Calculated values of the density of states near the Fermi level and distance to the site's neighbours are given below for 13 point defects in crystals that contain sulfur. They were obtained with PBEsol, using Quantum ESPRESSO 7.5.

```
crystal     crystal structure                      defect  DOS within 0.4 eV of the Fermi level (states/eV per atom)  mean distance to neighbours (Å)
TiS2                        –             14.3% Al, sheet                                                       0.16                             2.41
Ta2PdS6                     –              16.7% W, sheet                                                       0.17                             2.45
TaNbS8                   P422                    6.25% Se                                                       0.23                             2.31
Zr2CS                P6_3/mmc                    12.5% Cl                                                       0.25                             2.71
LiScTaS4                 P2/m                    12.5% Cl                                                       0.26                             2.90
Nb2CS2                      –               25% Sb, sheet                                                       0.33                             2.94
Ti4BS2N                 P-3m1  As-doped, cell of 32 atoms                                                       0.36                             2.39
Sc2ZrAs2S2               Pmmm   N-doped, cell of 28 atoms                                                       0.36                             2.42
TiWCS                   P-6m2  Br-doped, cell of 32 atoms                                                       0.44                             2.75
NbMoS4                      –             16.7% Al, sheet                                                       0.46                             2.52
Nb2CS                P6_3/mmc   O-doped, cell of 32 atoms                                                       0.48                             2.40
NbSeS                       –              14.3% P, sheet                                                       0.66                             2.46
NiS                 NiAs type                    16.7% Au                                                       0.69                             2.57
```

When the entries are compared, no systematic connection is found between the distance to the site's neighbours and the density of states near the Fermi level.